Computed with PBEsol (Quantum ESPRESSO 7.5): density and density of states near the Fermi level for 8 crystals of three elements. Mean atomic mass comes straight from the formula, not from the calculations.

| crystal | structure | density (g/cm³) | mean atomic mass (u) | DOS within 0.2 eV of the Fermi level (states/eV per atom) |
|---|---|---|---|---|
| V2MnCo | P4/mmm | 7.79 | 53.94 | 0.876 |
| Hf2GaRh | Pmmm | 12.77 | 132.40 | 0.838 |
| Ti5Al4Cu | P4/mmm | 4.45 | 41.08 | 0.843 |
| BeTe4S | I-4 | 5.69 | 91.91 | 0.213 |
| MnCuP | P-62m | 7.29 | 49.82 | 0.682 |
| HfNb2C | P6_3/mmc | 9.92 | 94.08 | 0.999 |
| Zr2CuSb3 | P-4m2 | 7.91 | 101.88 | 0.585 |
| Al2CoRu | Heusler | 7.24 | 53.49 | 0.596 |

Where the mean atomic mass is higher, the density is mostly higher as well. BeTe4S breaks the pattern relative to MnCuP, with a higher mean atomic mass (91.91 u vs 49.82 u) but a lower density (5.69 g/cm³ vs 7.29 g/cm³). The reason BeTe4S comes out less dense than MnCuP, despite heavier atoms, is its volume per atom of 26.84 Å³ against 11.35 Å³. Since density is mass per atom divided by volume per atom, the extra room outweighs the extra mass.